The table below gives the density and mean nearest-neighbour distance of 12 crystals of three elements, calculated with MACE-MPA-0+D3(BJ) in MACE. Unlike the other columns, the mean atomic mass is taken from the formula rather than from the calculations.

```
crystal   structure  mean atomic mass (u)  density (g/cm³)  mean nearest-neighbour distance (Å)
AlGaO3          R3c                  28.9            5.252                                 1.88
ZrTiO4       P4/nbm                  33.8            5.236                                 1.93
Sr3Ti2O7     I4/mmm                  39.2            5.013                                 2.12
HfSi2N4        Imma                  41.5            6.912                                 1.87
MgZn2S3        P3m1                  41.9            3.397                                 2.35
BaMnO3       P6_3mc                  48.1            5.604                                 2.12
TaNbO5       P2_1/m                  50.6            5.891                                 1.90
TaNbO5         I4mm                  50.6            4.375                                 1.92
ZnCd3O4        C2/m                  58.3            7.828                                 2.25
MoSeS          Imm2                  69.0            6.069                                 2.45
CsInO2     P6_3/mmc                  69.9            6.740                                 2.46
Sn2Se3S       P-3m1                  84.4            5.612                                 2.68
```

The largest mean nearest-neighbour distance in the table belongs to Sn2Se3S (2.68 Å). The smallest mean nearest-neighbour distance belongs to HfSi2N4 (1.87 Å). Taken as a whole, the table suggests that a larger mean nearest-neighbour distance usually accompanies a higher mean atomic mass. TaNbO5 (P2_1/m) and Sr3Ti2O7 illustrate an exception: the mean atomic mass of TaNbO5 (P2_1/m) (50.6 u) is higher than that of Sr3Ti2O7 (39.2 u), but the mean nearest-neighbour distance of TaNbO5 (P2_1/m) (1.90 Å) is smaller than that of Sr3Ti2O7 (2.12 Å). HfSi2N4 and MgZn2S3 are practically level in mean atomic mass, with 41.5 u and 41.9 u, yet their mean nearest-neighbour distance differs clearly, being 1.87 Å for the former and 2.35 Å for the latter.